We calculated the band gaps of 11 crystals that contain aluminium. The method was PBE, and the program was PySCF 2.15.1. Before these calculations, all structures had been relaxed with PBEsol. Unlike the other columns, the mean atomic mass follows directly from the formula.

| crystal | structure | mean atomic mass (u) | band gap (eV) |
|---|---|---|---|
| YAlO3 | R-3c | 33 | 5.14 |
| Al2Ga2Sb3As | Pm | 79 | 0.45 |
| AlGaCu2O4 | P-3m1 | 36 | 1.29 |
| AlIn5N6 | P31m | 57 | 0.34 |
| Al3Ag | Cmmm | 47 | 0.00 |
| TiTaAl2 | P4/mmm | 71 | 0.00 |
| Al3Cu | Cu3Au type | 36 | 0.00 |
| AlN | zinc blende | 20 | 3.32 |
| AlIr | CsCl type | 110 | 0.00 |
| Ga3AlN4 | Pm | 37 | 2.42 |
| GaAl3N4 | Pm | 26 | 3.56 |

The band gap and the mean atomic mass tend to move in opposite ways. A larger band gap usually comes with a lower mean atomic mass. Among the departures from this tendency is Al2Ga2Sb3As. Its band gap of 0.45 eV exceeds the 0.00 eV of Al3Cu, whereas its mean atomic mass (79 u) is higher than the 36 u found for Al3Cu.

Expect the PBE band gaps to be somewhat smaller than measured values, as is usual.